Calculated with PBEsol in GPAW, the surface energy and work function of 15 films with (10-10) faces are collected in the table below.

```
crystal	crystal structure	film	surface energy (J/m²)	work function (eV)
MgAl(10-10)	R-3m	10.5 Å	0.87	3.666
TiCoSi(10-10)	P-62m	5.2 Å	3.15	3.795
Y2In(10-10)	P6_3/mmc	13.8 Å	1.20	3.563
AlCu(10-10)	R-3m	6.4 Å	1.14	4.356
Pd(10-10)	P6_3/mmc	4.7 Å	1.70	5.363
RuRe(10-10)	R-3m	4.7 Å	3.25	4.867
Ag2F(10-10)	CdI2 type	5.1 Å	0.59	6.029
Al2CdPt(10-10)	P-3m1	10.7 Å	0.99	4.124
Mg10CdPb(10-10)	P-62m	9.5 Å	0.75	3.584
Pd3PtTe4(10-10)	P-3m1	7.2 Å	0.51	4.706
TaNb2N3(10-10)	R32	8.8 Å	3.31	4.204
In(10-10)	P6_3/mmc	8.6 Å	0.42	3.948
Zr(10-10)	hcp	5.5 Å	1.80	4.374
Ag(10-10)	P6_3/mmc	7.4 Å	1.05	4.498
PtRh(10-10)	R-3m	4.7 Å	2.31	5.378
```

The largest work function in the table belongs to Ag2F(10-10) (6.029 eV), the smallest to Y2In(10-10) (3.563 eV). In this table, the surface energy and the work function show no clear relation.